**Calculated band gaps for crystals that contain cadmium**

We calculated the band gaps of 10 crystals that contain cadmium with PBEsol, using FLEUR, and the results are collected in the table. The mean atomic mass is not a calculated result. It follows directly from the formula.

| crystal | structure | mean atomic mass (u) | band gap (eV) |
|---|---|---|---|
| Mg4CdSnO6 | P-3m1 | 35 | 0.726 |
| Zn2CdHgTe4 | P3m1 | 119 | 0.283 |
| Cd4SeS3 | P3m1 | 78 | 0.688 |
| Zn4CdAu2Pt | R-3m | 120 | 0.000 |
| Li4ZnCdCl8 | F-43m | 35 | 3.882 |
| Lu2CdS4 | spinel | 84 | 0.946 |
| CdAu10Sn | C2 | 183 | 0.000 |
| CdTiO3 | R-3 | 42 | 2.994 |
| Mg2CdPbF8 | I4/mmm | 43 | 3.749 |
| Cd3SeS2 | P3m1 | 80 | 0.687 |

On the whole, crystals with a larger band gap have a lower mean atomic mass, though there are exceptions. The tendency does not always hold. For Mg2CdPbF8 the band gap is 3.749 eV, for Mg4CdSnO6 it is 0.726 eV. The mean atomic mass of Mg2CdPbF8 is 43 u, which is higher than the 35 u of Mg4CdSnO6. Likewise, when we compare Lu2CdS4 with Cd4SeS3, Lu2CdS4 has the larger band gap of the two, at 0.946 eV versus 0.688 eV, whereas its mean atomic mass, 84 u, is higher than that of Cd4SeS3, which is 78 u.